Films with (100) faces: calculated ionisation energy and minimum direct gap

For 11 films with (100) faces, the ionisation energy and minimum direct gap listed in the table are results of calculations carried out with VASP at the PBEsol level.

```
crystal          crystal structure                    film  ionisation energy (eV)  minimum direct gap (eV)
Cs2NF(100)                       –  7 Å, Cs at the surface                   4.042                    0.736
ZnCl2(100)                  Pna2_1                   6.4 Å                   7.421                    4.397
SiGeSn(100)                   Ima2         6.2 Å, H-capped                   4.607                    1.147
CuBiS2(100)                   Pnma                   9.2 Å                   4.373                    0.433
NaLiGa2Te4(100)                I-4                  10.1 Å                   5.252                    1.557
ZrTiO4(100)                   C2/m                   6.1 Å                   7.676                    3.659
LiGaSeS(100)                Pmn2_1                   7.8 Å                   5.953                    2.283
SiSn(100)                     Ama2         4.2 Å, H-capped                   5.011                    1.847
YAgTe2(100)                P-42_1m                   6.9 Å                   5.382                    1.328
Al3AsP2(100)                     –  8 Å, As at the surface                   5.656                    1.538
HfO2(100)                 P4_2/nmc                  12.4 Å                   5.442                    3.624
```

In most of these crystals a higher ionisation energy is matched by a larger minimum direct gap, although this holds as a tendency rather than a rule. One pair that goes against it is YAgTe2(100) and SiSn(100). Although YAgTe2(100) has the higher ionisation energy, 5.382 eV compared with 5.011 eV, its minimum direct gap of 1.328 eV is smaller than the 1.847 eV of SiSn(100). Of the crystals in the table, ZnCl2(100) has the largest minimum direct gap, at 4.397 eV, while CuBiS2(100) has the smallest, at 0.433 eV.